# Crystals of two elements: calculated mean nearest-neighbour distance and density

Here we compare 18 crystals of two elements in terms of their mean nearest-neighbour distance and density. The values were computed with SCAN, using VASP 6.6.1. The mean atomic mass column needs no calculation, since it is fixed by the formula of each crystal.

\begin{tabular}{lrrrr}
\hline
crystal & structure & mean atomic mass (u) & mean nearest-neighbour distance (Å) & density (g/cm³) \\
\hline
CdPt3 & Cu3Au type & 174.41 & 2.8062 & 18.535 \\
LaBi & rock salt & 173.94 & 3.3100 & 7.965 \\
BiSb & R3m & 165.37 & 3.0096 & 8.461 \\
PdTe & NiAs type & 117.01 & 2.7854 & 9.183 \\
TaAl & P-3m1 & 103.97 & 2.8045 & 10.267 \\
RhRu & P4/mmm & 101.99 & 2.6463 & 12.734 \\
NbAs & I4\_1md & 83.91 & 2.6185 & 7.967 \\
TaSi2 & P6\_422 & 79.04 & 2.5564 & 9.200 \\
GaAs & rock salt & 72.32 & 2.6591 & 6.387 \\
RuSi & NiAs type & 64.58 & 2.4054 & 7.741 \\
CdO & rock salt & 64.20 & 2.3583 & 8.129 \\
BaO2 & I4/mmm & 56.44 & 1.8886 & 5.676 \\
In2O3 & R-3c & 55.53 & 2.1289 & 7.238 \\
GeO2 & rutile & 34.88 & 1.8833 & 6.207 \\
Al2Si & CdI2 type & 27.35 & 2.7176 & 2.973 \\
TiO2 & P4\_2/mnm & 26.62 & 1.9497 & 4.248 \\
BeS2 & Cccm & 24.38 & 2.0850 & 1.947 \\
AlN & NiAs type & 20.49 & 2.0302 & 4.072 \\
\hline
\end{tabular}

The mean nearest-neighbour distance and the mean atomic mass broadly go together: where the mean nearest-neighbour distance is larger, the mean atomic mass is usually higher as well. Compare Al2Si with RuSi. Although Al2Si has the larger mean nearest-neighbour distance (2.7176 Å versus 2.4054 Å), its mean atomic mass of 27.35 u is lower than that of RuSi, which is 64.58 u. For BeS2 and BaO2, the mean nearest-neighbour distance values are 2.0850 Å and 1.8886 Å, respectively, so BeS2 has the larger mean nearest-neighbour distance. Its mean atomic mass of 24.38 u is nevertheless lower than the 56.44 u of BaO2, which again goes against the tendency. The mean nearest-neighbour distance is largest for LaBi (3.3100 Å) and smallest for GeO2 (1.8833 Å). CdPt3 and TaAl have almost equal mean nearest-neighbour distance, 2.8062 Å and 2.8045 Å, yet their mean atomic mass is quite different: 174.41 u for the first and 103.97 u for the second.